The table lists the elastic constant C11 and volume per atom of 7 crystals of space group R32, calculated with PET-OMat-S in UPET.

```
crystal    C11 (GPa)  volume per atom (Å³)
TaW2N3           605                  10.6
LiAgOs2O6        289                  11.0
ZnAu5            146                  17.5
Au5Sb            132                  19.2
SiO2              77                  16.4
GeO2              50                  19.4
SnO2              29                  26.6
```

At 26.6 Å³, the volume per atom of SnO2 is the largest. At 10.6 Å³, that of TaW2N3 is the smallest. Crystals with a higher elastic constant C11 mostly have a smaller volume per atom. An exception: ZnAu5 has a higher elastic constant C11 than SiO2 (146 GPa against 77 GPa), and still its volume per atom of 17.5 Å³ is larger than that of SiO2, 16.4 Å³.